**Crystals that contain lithium: net spin moments per atom**

The net spin moments per atom below are computed values. We got them with PBE in SIESTA, for 10 crystals that contain lithium. The structures weren't relaxed with the same method. That was done beforehand with PBEsol. The mean atomic mass isn't a calculated result. It follows straight from the formula. One thing to keep in mind. These calculations do not tell us whether every one of these crystals can be made. Some exist only on paper.

```
crystal      structure  mean atomic mass (u)  net moment per atom (μB)
LiMn2O3           C2/c                  27.5                       1.3
Li4Fe3CoO8        R-3m                  23.9                       0.9
LiCrPBr           P3m1                  42.5                       0.8
LiMgMn3ZnO8        R3m                  27.8                       0.6
LiCo2O3           C2/c                  28.8                       0.5
LiVF4           I4_1md                  22.3                       0.3
LiVGaS4           Imma                  36.5                       0.1
Li4In2CoCu         R3m                  47.5                       0.1
LiCuO2            R-3m                  25.6                       0.0
LiCrS2            C2/m                  30.8                       0.0
```

Compare the mean atomic mass with the net spin moment per atom. There's no clear pattern in this table. Compare LiMn2O3 and LiMgMn3ZnO8. The mean atomic mass is almost the same, 27.5 u and 27.8 u. The net spin moment per atom isn't: 1.3 μB against 0.6 μB. Now group them. Crystals that contain oxygen: 5 of them, mean net spin moment per atom 0.7 μB. All the others: mean net spin moment per atom 0.3 μB.